# Crystals of four elements: calculated minimum optical phonon frequency, elastic constant C13 and elastic constant C11

Below are the minimum optical phonon frequency, elastic constant C13 and elastic constant C11 for 8 crystals of four elements. All values come from PET-OMat-S calculations that I ran in UPET.

```
crystal,structure,min. optical phonon at Γ (cm⁻¹),C13 (GPa),C11 (GPa)
Li3PdOs3O8,R-3m,-137,74.6,36.76
Nb2GaAsS4,P-3m1,-38,28.2,129.93
Mg5HgTeSe5,P3m1,21,29.4,62.84
In2NiSnO6,P-6m2,70,107.4,181.12
CoNi2Cu4Pt,P4mm,84,170.5,179.61
AlFeNi3Pd3,P-4m2,103,128.4,196.39
Hf2NbCN2,P-3m1,106,175.2,451.41
GaBAsN,R3m,125,38.3,278.31
```

Crystals with a higher elastic constant C11 tend to have a higher minimum optical phonon frequency as well, though not in every case. I find that Nb2GaAsS4 and Mg5HgTeSe5 break the tendency. Nb2GaAsS4 has the higher elastic constant C11 (129.93 GPa to 62.84 GPa), while its minimum optical phonon frequency, −38 cm⁻¹, is lower than that of Mg5HgTeSe5, 21 cm⁻¹. Negative entries in the phonon table are imaginary frequencies, not real negative ones. I read each of them as a sign that the structure is unstable in this form.